### Exercise: comparing density, mean nearest-neighbour distance and formation energy across crystals of space group R3m

We start from a table of 16 crystals of space group R3m. The columns give the density, mean nearest-neighbour distance and formation energy, which were obtained from PBE calculations run in VASP. The mean atomic mass listed here follows from the formula and does not depend on the calculations.

| crystal | density (g/cm³) | mean atomic mass (u) | mean nearest-neighbour distance (Å) | formation energy (eV/atom) |
|---|---|---|---|---|
| CdGeN2 | 6.27 | 53 | 1.947 | 0.34 |
| Cd2AgAuSb2 | 8.62 | 129 | 2.888 | -0.06 |
| CuSbSO | 5.47 | 58 | 2.269 | -0.52 |
| GaIn3SbAs3 | 5.31 | 95 | 2.634 | -0.23 |
| TaCoSi2Ge2 | 7.74 | 74 | 2.390 | -0.13 |
| Zn7SeS6 | 4.19 | 52 | 2.364 | -0.78 |
| In5Sb4As | 5.37 | 114 | 2.811 | -0.13 |
| Ge2SnN4 | 6.64 | 46 | 2.003 | 0.18 |
| Be3Cd2TeS4 | 4.16 | 51 | 2.255 | -0.56 |
| YSc3AlN5 | 4.61 | 32 | 2.242 | -1.64 |
| ZrGeSn3C3 | 6.02 | 70 | 2.269 | 0.56 |
| Si2GeSn2 | 4.52 | 73 | 2.549 | 0.20 |
| Sn4SeS7 | 4.33 | 65 | 2.612 | -0.36 |
| Al4GaP5 | 2.65 | 33 | 2.383 | -0.59 |
| Al4Bi3AsO12 | 7.16 | 50 | 1.920 | -2.06 |
| In5BiSb4 | 5.66 | 127 | 2.882 | -0.09 |

Reading down the mean nearest-neighbour distance column, Cd2AgAuSb2 has the largest value at 2.888 Å, and Al4Bi3AsO12 has the smallest at 1.920 Å. Now compare mean atomic mass with mean nearest-neighbour distance. On the whole, the crystals with a higher mean atomic mass are also the ones whose mean nearest-neighbour distance is larger.

Compare CdGeN2 and Al4GaP5. CdGeN2 has the higher mean atomic mass, 53 u against 33 u. But its mean nearest-neighbour distance, 1.947 Å, is smaller than the 2.383 Å of Al4GaP5. Here is one more exception to the tendency. Compare Al4Bi3AsO12 (mean atomic mass: 50 u, mean nearest-neighbour distance: 1.920 Å) with YSc3AlN5 (mean atomic mass: 32 u, mean nearest-neighbour distance: 2.242 Å). Of the two, Al4Bi3AsO12 has the higher mean atomic mass, but its mean nearest-neighbour distance is smaller. CdGeN2 and Zn7SeS6 are close in mean atomic mass (53 u and 52 u) and still differ clearly in mean nearest-neighbour distance (1.947 Å and 2.364 Å). These calculations say nothing about whether each crystal can be made, and a few exist only on paper.